### A comparison of crystals that contain germanium by effective electron mass and band gap

I used VASP with PBEsol to calculate the effective electron mass and band gap for 10 crystals that contain germanium. The table gives the values I obtained. For the geometry of each crystal I used structures relaxed earlier with PBE. I added the mean atomic mass for comparison. It is taken from the formula and is not an output of the calculations.

| crystal | structure | electron mass (mₑ) | band gap (eV) | mean atomic mass (u) |
|---|---|---|---|---|
| CdGeN2 | P2_1/c | 0.1 | 0.6 | 53.3 |
| ZnCdGeO4 | Pmma | 0.2 | 0.5 | 44.9 |
| Cs2GePbI6 | P4/m | 0.2 | 1.0 | 130.7 |
| Ge4Te3Se | R3m | 0.2 | 0.4 | 94.0 |
| ZrHfGe2O8 | Pmmm | 0.3 | 0.9 | 45.2 |
| Mg2GeSnO6 | R3 | 0.3 | 2.9 | 33.6 |
| SiGe3N4O2 | P1 | 0.4 | 3.0 | 33.4 |
| Y2SiGeO7 | Pm | 0.5 | 4.1 | 35.5 |
| ZrHfGe2O8 | Pm | 0.6 | 3.6 | 45.2 |
| ZrHfSiGeO8 | Pm | 0.8 | 3.7 | 41.5 |

Crystals with a larger effective electron mass mostly have a larger band gap as well, though this is a tendency and not a strict rule. For Ge4Te3Se and CdGeN2, the relation is reversed. The effective electron mass of Ge4Te3Se is larger (0.2 mₑ against 0.1 mₑ), but its band gap is smaller (0.4 eV against 0.6 eV). For the 3 crystals that contain silicon, I got a mean effective electron mass of 0.6 mₑ, compared with 0.3 mₑ for all other crystals in the table. Of all the crystals in the table, ZrHfSiGeO8 has the largest effective electron mass (0.8 mₑ) and CdGeN2 the smallest (0.1 mₑ).